# Calculated minimum direct gaps of crystals that contain lead

For this numerical experiment the minimum direct gaps of 9 crystals that contain lead were calculated with HSE06, using VASP, and the results are collected in the following table. The structures used here were not relaxed in the present calculations but had previously been relaxed with r2SCAN. Unlike the other columns, the mean atomic mass was not calculated but derived from the formula of each crystal.

```
crystal,structure,mean atomic mass (u),minimum direct gap (eV)
Pb3SeS2,P-3m1,127.4,0.898
Pb10SeS9,C2/m,122.0,0.899
Pb8Se5S3,C2/m,134.3,0.862
Ge4PbO9,C2,45.8,5.432
SrPbPBr,Pmm2,101.4,1.754
Cs2CdPbBr6,P4/mmm,106.5,2.682
PbTiO3,I4/m,60.6,3.521
CaZr2PbO6,P4/mmm,52.6,4.138
Ti2SnPb3O9,Pm,65.3,3.482
```

Within the table, Ge4PbO9 has the largest minimum direct gap, at 5.432 eV, while Pb8Se5S3 has the smallest, at 0.862 eV. Crystals with a larger minimum direct gap tend to have a lower mean atomic mass, although the trend is not strict. An exception to the trend appears when Cs2CdPbBr6 is compared with SrPbPBr. The minimum direct gap of Cs2CdPbBr6, 2.682 eV, is larger than that of SrPbPBr, 1.754 eV, and still its mean atomic mass is higher, 106.5 u against 101.4 u. The 4 crystals that contain oxygen have a mean minimum direct gap of 4.143 eV, while the remaining crystals average 1.419 eV.